### Density and mean nearest-neighbour distance, crystals of three elements

Density and mean nearest-neighbour distance of 16 crystals of three elements, from SevenNet-l3i5+D3(BJ) calculations in SevenNet 0.13.0. The mean atomic mass is not calculated but taken from the formula.

| crystal | structure | density (g/cm³) | mean nearest-neighbour distance (Å) | mean atomic mass (u) |
|---|---|---|---|---|
| ZrSi2O6 | C2 | 2.91 | 1.67 | 27.04 |
| SiGeO4 | C222_1 | 3.22 | 1.65 | 27.45 |
| Al5InN6 | R3 | 4.15 | 1.91 | 27.81 |
| SiGe3O8 | C2/m | 5.69 | 1.83 | 31.16 |
| YSc4N5 | R-3m | 4.76 | 2.27 | 33.88 |
| SrTiO3 | R3m | 5.06 | 2.08 | 36.70 |
| CaHBr | P4/nmm | 3.49 | 2.53 | 40.33 |
| TiSnO3 | cubic perovskite | 5.89 | 2.13 | 42.91 |
| MgSnO2 | P4mm | 4.37 | 2.06 | 43.75 |
| Cs3AlF6 | Fm-3m | 4.40 | 2.24 | 53.97 |
| GaIn3N4 | P3m1 | 6.64 | 2.08 | 58.78 |
| CdBrCl | Pmm2 | 4.08 | 2.55 | 75.92 |
| SiGe5Sn2 | Aem2 | 5.24 | 2.47 | 78.58 |
| Ba2Hf7S16 | R-3 | 6.10 | 2.57 | 81.48 |
| BiSCl | Pnma | 6.03 | 2.73 | 92.16 |
| SnPbBr6 | P312 | 4.82 | 2.70 | 100.67 |

BiSCl tops the table in mean nearest-neighbour distance with 2.73 Å, and SiGeO4 comes last with 1.65 Å. On the whole, the higher the mean atomic mass, the larger the mean nearest-neighbour distance.

Against the trend, MgSnO2 has a higher mean atomic mass than YSc4N5, 43.75 u against 33.88 u, while its mean nearest-neighbour distance of 2.06 Å is smaller than the 2.27 Å of YSc4N5. A further exception: although the mean atomic mass of GaIn3N4 (58.78 u) is higher than that of CaHBr (40.33 u), the mean nearest-neighbour distance of GaIn3N4 (2.08 Å) is smaller than that of CaHBr (2.53 Å).